## Films that contain nickel, computed density of states near the Fermi level and work function

The table lists density of states near the Fermi level and work function for 8 films that contain nickel. All values were calculated with PBE in SIESTA 5.4.2. These calculations start from structures relaxed with another method, PBEsol.

| crystal | crystal structure | film | DOS within 0.2 eV of the Fermi level (states/eV per atom) | work function (eV) |
|---|---|---|---|---|
| LaNiBP(100) | P4/nmm | 6.0 Å | 0.57 | 3.21 |
| Ni2B(101) | I4/mcm | 8.0 Å | 0.62 | 4.66 |
| AlNiCu(11-20) | P3m1 | 8.0 Å | 0.62 | 4.15 |
| Ni2SiGe(100) | Pmn2_1 | 5.0 Å | 0.50 | 4.29 |
| NiPdSiGe(010) | P2_1/m | 6.9 Å | 0.41 | 4.38 |
| ZnBeFe2Ni2Si2(110) | – | 8 Å, Zn at the surface | 0.58 | 4.40 |
| LaZnNi(10-10) | P-62m | 18.5 Å | 0.75 | 2.05 |
| CoNiPd2(110) | – | 8 Å, Co at the surface | 1.62 | 4.65 |

The work function and the density of states near the Fermi level show no clear relation in this table.